This table holds 9 films that contain gallium. The electron affinity, ionisation energy, surface energy and mean nearest-neighbour distance shown for each were calculated with r2SCAN in the unnamed plane-wave code.

```
crystal           crystal structure    film  electron affinity (eV)  ionisation energy (eV)  surface energy (J/m²)  mean nearest-neighbour distance (Å)
GaBSb2(11-20)                   R3m   4.0 Å                     4.1                    5.22                   0.43                               2.3052
Al2Ga3InSb6(010)                 Cm   6.6 Å                     4.7                    4.93                   0.61                               2.6694
Ga2InAsP2(010)                 Imm2   6.0 Å                     5.0                    5.29                   0.88                               2.4043
GaP(110)                zinc blende  15.4 Å                     4.2                    5.54                   0.92                               2.3426
Al2GaAsP2(010)                 Imm2   5.9 Å                     5.0                    5.68                   0.99                               2.3629
Ga2O3(001)                     C2/m  16.9 Å                     5.3                    7.06                   1.34                               1.8470
YGaIn2N4(010)                    Cm   5.4 Å                     3.8                    4.55                   1.37                               2.0110
Ga2CO(11-20)                    R3m   4.9 Å                     4.8                    5.08                   1.41                               1.8946
GaInN2(11-20)                  R-3m   9.4 Å                     4.8                    4.81                   1.58                               2.0230
```

In most cases, the crystals whose surface energy is higher are those whose mean nearest-neighbour distance is smaller. Not every pair fits. The mean nearest-neighbour distance of GaInN2(11-20) is larger than that of Ga2O3(001) (2.0230 Å against 1.8470 Å), although the surface energy of GaInN2(11-20) is higher (1.58 J/m² against 1.34 J/m²). The surface energy ranges from 0.43 J/m² for GaBSb2(11-20) up to 1.58 J/m² for GaInN2(11-20).